PBEsol calculations in VASP supply the density of states near the Fermi level and distance to the site's neighbours for the 13 point defects in crystals that contain copper of this table.

```
crystal       crystal structure                                           defect  DOS within 0.4 eV of the Fermi level (states/eV per atom)  mean distance to neighbours (Å)
Ti3Cu                Cu3Au type                       Ta-doped, cell of 32 atoms                                                      1.424                             2.78
AlCoCu             half-Heusler                       Cd-doped, cell of 24 atoms                                                      1.148                             2.45
Co3Cu3Pt2                  P4mm                                           25% Ir                                                      0.921                             2.57
Al7Co2Cu2Ru4                 Cm                                           25% Mo                                                      0.650                             2.79
Nb2AlCu                    Pmmm  12.5% Zn, +1% biaxial strain in the (001) plane                                                      0.635                             2.82
AlCoCu2                    P4mm                       Pt-doped, cell of 32 atoms                                                      0.595                             2.67
Cu3AsSe4                  I-42m                       Mn-doped, cell of 32 atoms                                                      0.415                             2.37
Cu2NF                     P-4m2                                          12.5% O                                                      0.371                             1.97
SrCu4As2                   R-3m                                           25% Si                                                      0.279                             2.70
Al2CuPt                  P4/mmm                                         12.5% Ir                                                      0.268                             2.69
Al2CuS2O2                  Imma                       As-doped, cell of 28 atoms                                                      0.260                             2.44
YCuAs2                   P4/nmm                       Si-doped, cell of 32 atoms                                                      0.213                             2.84
CaCuO2                   P4/mmm                       Bi-doped, cell of 32 atoms                                                      0.165                             2.49
```

Sorting the table by distance to the site's neighbours leaves the density of states near the Fermi level without a clear pattern. For the 4 crystals that contain cobalt, the mean density of states near the Fermi level comes to 0.829 states/eV per atom. For the others it comes to 0.448 states/eV per atom. The distance to the site's neighbours hardly separates Ta-doped Ti3Cu from Al7Co2Cu2Ru4 with 25% Mo (2.78 Å against 2.79 Å), while the density of states near the Fermi level does (1.424 states/eV per atom against 0.650 states/eV per atom).